Bulk modulus, estimated Vickers hardness, elastic constant C13 and longitudinal speed of sound of crystals that contain boron

Here we report the bulk modulus, estimated Vickers hardness, elastic constant C13 and longitudinal speed of sound for 10 crystals that contain boron, all calculated with PBEsol using VASP.

| crystal | structure | bulk modulus (GPa) | estimated Vickers hardness (GPa) | C13 (GPa) | longitudinal speed of sound (km/s) |
|---|---|---|---|---|---|
| In2BSb3 | I-4m2 | 54.35 | 3.33 | 42 | 3.77 |
| InB2AsP2 | P3m1 | 94.99 | 6.30 | 85 | 5.67 |
| B4Sb2AsP | P3m1 | 124.61 | 15.93 | 31 | 7.04 |
| AlB3AsP3 | P3m1 | 125.14 | 13.72 | 45 | 8.56 |
| AlB2PN2 | I-4m2 | 217.31 | 25.11 | 137 | 11.71 |
| B4AsPN2 | P-42m | 218.65 | 29.33 | 113 | 10.82 |
| GaBN2 | P3m1 | 245.38 | 20.81 | 108 | 9.02 |
| GaBN2 | R3m | 245.64 | 20.29 | 113 | 8.98 |
| AlB2N3 | I-4m2 | 303.39 | 33.54 | 175 | 13.19 |
| BN | wurtzite | 386.96 | 58.82 | 62 | 16.09 |

Crystals with a higher estimated Vickers hardness mostly have a higher bulk modulus as well. AlB2PN2 and GaBN2 (R3m) run against this tendency: AlB2PN2 has the higher estimated Vickers hardness (25.11 GPa against 20.29 GPa), yet its bulk modulus is lower (217.31 GPa against 245.64 GPa). Calculations of this kind cannot tell whether every crystal here can be made. Some of them exist only on paper.